The table below lists the density and mean nearest-neighbour distance of 13 crystals of space group Im-3, all calculated with PET-OMAD-S in UPET 0.3.1.

| crystal | density (g/cm³) | mean nearest-neighbour distance (Å) |
|---|---|---|
| Al12Mo | 3.3 | 2.710 |
| Al12W | 3.9 | 2.715 |
| LaFe4P12 | 5.2 | 2.270 |
| LaRu4P12 | 5.9 | 2.352 |
| WO3 | 7.0 | 1.903 |
| LaRu4As12 | 7.8 | 2.489 |
| RhSb3 | 7.9 | 2.611 |
| LaRu4Sb12 | 8.4 | 2.659 |
| IrSb3 | 9.3 | 2.622 |
| CaOs4Sb12 | 9.3 | 2.675 |
| YOs4Sb12 | 9.5 | 2.666 |
| LaOs4As12 | 9.6 | 2.502 |
| LaOs4Sb12 | 9.7 | 2.673 |

The mean nearest-neighbour distance ranges from 1.903 Å for WO3 to 2.715 Å for Al12W. No clear trend links the density to the mean nearest-neighbour distance among the entries listed. Only one element differs between the members of the series LaRu4P12 2.352 Å, LaRu4As12 2.489 Å, LaRu4Sb12 2.659 Å, moving down a group, and the mean nearest-neighbour distance increases throughout.